### Calculated band gap and ionisation energy for films that contain sulfur

For 14 films that contain sulfur we calculated the band gap and ionisation energy with PBEsol, using GPAW 26.7.0, and the results are collected in the following table.

```
crystal	crystal structure	film	band gap (eV)	ionisation energy (eV)
ZrHfS4(010)	P2_1/c	12.5 Å	0.914	6.4
AgBiSCl2(100)	Cmcm	6.0 Å	1.795	6.1
GaAgSeS(010)	Cc	12.3 Å	1.332	5.8
TiAg4S4(100)	I-42m	11.8 Å	0.855	5.7
ZnCd2Te2S(11-20)	P3m1	4.3 Å	2.109	5.5
InCuSeS(010)	Cc	4.0 Å	1.398	5.4
PdSeS(010)	Pca2_1	5.9 Å	0.832	5.3
CuInS2(110)	I-42d	7.8 Å	0.725	5.1
Ga2GeS(110)	I-42d	11.9 Å	0.830	4.9
SrCu2SiS4(100)	I-42m	12.3 Å	1.554	4.8
Pb3Te2S(100)	I4/mmm	4.5 Å	1.068	4.8
SrS(001)	rock salt	14.9 Å	2.350	4.6
ZrS2(010)	P2_1/c	6.3 Å	0.838	4.4
La2SO2(11-20)	P-3m1	8.0 Å	2.506	4.2
```

Of the crystals in the table, ZrHfS4(010) has the highest ionisation energy, at 6.4 eV, and La2SO2(11-20) has the lowest ionisation energy, at 4.2 eV. Knowing the ionisation energy of a crystal here tells us little about its band gap. Among the crystals that contain silver, 3 in all, the mean ionisation energy is 5.9 eV, while the remaining crystals average 5.0 eV.